## Properties of films with (11-20) faces: mean nearest-neighbour distance and surface energy

Using UPET, the mean nearest-neighbour distance and surface energy of 20 films with (11-20) faces were calculated with PET-OMAD-S. The results are tabulated below.

| crystal | crystal structure | film | mean nearest-neighbour distance (Å) | surface energy (J/m²) |
|---|---|---|---|---|
| PdPt(11-20) | R-3m | 8.2 Å | 2.6546 | 2.1 |
| Sn2TeSe(11-20) | R-3m | 6.6 Å | 2.9040 | 0.5 |
| CdSe(11-20) | wurtzite | 4.3 Å | 2.5623 | 0.3 |
| InN(11-20) | wurtzite | 7.0 Å | 2.0976 | 1.4 |
| CuPt(11-20) | R-3m | 6.8 Å | 2.5514 | 2.1 |
| ZrTiGe2(11-20) | R-3m | 7.6 Å | 2.5515 | 1.9 |
| SnPb4Te4Se(11-20) | R3m | 4.5 Å | 2.9403 | 0.2 |
| GaInAs2(11-20) | R3m | 6.3 Å | 2.5133 | 0.6 |
| ScTaC2(11-20) | R-3m | 9.5 Å | 2.1223 | 3.3 |
| Ta2CN(11-20) | P3m1 | 4.8 Å | 2.0007 | 1.8 |
| HgSe(11-20) | wurtzite | 4.3 Å | 2.5515 | 0.1 |
| In2SbN(11-20) | R3m | 5.8 Å | 2.3054 | 0.4 |
| AlBN2(11-20) | P3m1 | 7.2 Å | 1.5920 | 1.1 |
| CaAl2SiPb(11-20) | P3m1 | 8.7 Å | 2.6469 | 0.7 |
| Zn2CdSe3(11-20) | P3m1 | 4.2 Å | 2.4015 | 0.3 |
| SnGeSiC(11-20) | R3m | 7.4 Å | 2.0500 | 1.2 |
| Al(11-20) | hcp | 4.3 Å | 2.7371 | 1.1 |
| InBi(11-20) | NiAs type | 6.5 Å | 2.9552 | 0.4 |
| HfCdAu2Sn2(11-20) | R3m | 6.9 Å | 2.7552 | 1.1 |
| B2PN(11-20) | P3m1 | 8.6 Å | 1.6299 | 0.2 |

The mean nearest-neighbour distance ranges from 1.5920 Å for AlBN2(11-20) to 2.9552 Å for InBi(11-20). No consistent tendency links the mean nearest-neighbour distance to the surface energy among the listed crystals.